## Computed mean nearest-neighbour distance and formation energy of selected crystals of two elements

The data set contains 7 crystals of two elements. For each, the mean nearest-neighbour distance and formation energy were calculated with SevenNet-l3i5, using SevenNet 0.13.0.

| crystal | structure | mean nearest-neighbour distance (Å) | formation energy (eV/atom) |
|---|---|---|---|
| AgPb3 | Fm-3m | 3.33 | 0.0751 |
| TaNb | R-3m | 2.86 | 0.1650 |
| Al5In | C2/m | 2.85 | 0.0881 |
| CoAg | WC type | 2.71 | 0.4656 |
| PdSe | rock salt | 2.66 | -0.2193 |
| ScN | NiAs type | 2.28 | -1.6420 |
| TaO2 | I4_1/amd | 2.03 | -2.5679 |

- The formation energy ranges from -2.5679 eV/atom for TaO2 to 0.4656 eV/atom for CoAg.
- Crystals with a higher formation energy tend to have a larger mean nearest-neighbour distance as well, although the relation is not strict.
- CoAg and AgPb3 run against the tendency: with a formation energy of 0.4656 eV/atom against 0.0751 eV/atom, CoAg has the higher formation energy, whereas its mean nearest-neighbour distance, 2.71 Å against 3.33 Å, is smaller.